## Maximum shift of a host atom, outward shift of the neighbours and defect formation energy for a set of germanium vacancies

For 12 germanium vacancies, the table gives maximum shift of a host atom, outward shift of the neighbours and defect formation energy. The values come from PBE calculations run in VASP 6.6.1.

| crystal | crystal structure | defect | max. shift of a host atom (Å) | mean outward shift of neighbours (Å) | defect formation energy (eV) |
|---|---|---|---|---|---|
| Si3Ge3Sn | Imm2 | Ge vacancy (site 3 of 6), cell of 27 atoms | 1.1 | -0.17 | 2.735 |
| HfGe2SnO8 | C222 | Ge vacancy, cell of 35 atoms | 0.6 | 0.23 | 10.290 |
| TiGeO4 | P-42_1m | Ge vacancy, cell of 23 atoms | 0.5 | 0.17 | 9.871 |
| Ge2SnN4 | Pm | Ge vacancy (site 4 of 4), cell of 27 atoms | 0.5 | 0.05 | 7.871 |
| CaAl2GeC | P3m1 | Ge vacancy, cell of 29 atoms | 0.4 | -0.11 | 1.103 |
| Ge | P6_3/mmc | Ge vacancy (site 2 of 2), cell of 31 atoms | 0.3 | -0.27 | 2.165 |
| GeSiC2 | R3m | Ge vacancy, cell of 27 atoms | 0.2 | 0.19 | 4.012 |
| Pt4Si3Ge3 | P-6m2 | Ge vacancy (7-fold site), cell of 29 atoms | 0.2 | -0.13 | 0.647 |
| SiGeO4 | P2_12_12 | Ge vacancy, cell of 23 atoms | 0.2 | 0.07 | 9.736 |
| Si3Ge3N8 | C2 | Ge vacancy (site 1 of 2), cell of 27 atoms | 0.2 | 0.08 | 7.738 |
| SiGe2SnO8 | Pmmm | Ge vacancy (site 2 of 2), cell of 35 atoms | 0.1 | 0.10 | 10.670 |
| Mg4SiGe | P4/mmm | Ge vacancy, cell of 23 atoms | 0.0 | -0.05 | 2.286 |

On the whole, outward shift of the neighbours follows defect formation energy: where the defect formation energy is higher, the outward shift of the neighbours tends to be larger. The Ge vacancy in SiGeO4 and the Ge vacancy in GeSiC2 go against this: the Ge vacancy in SiGeO4 has the higher defect formation energy of the two (9.736 eV against 4.012 eV), yet its outward shift of the neighbours is smaller, 0.07 Å against 0.19 Å.

The largest outward shift of the neighbours in the table belongs to the Ge vacancy in HfGe2SnO8, at 0.23 Å, and the smallest to the Ge vacancy in Ge, at -0.27 Å. The mean outward shift of the neighbours is 0.14 Å among the 4 crystals that contain oxygen and -0.05 Å among the others. Defect energies here are for neutral defects, with atoms exchanged with the pure elements.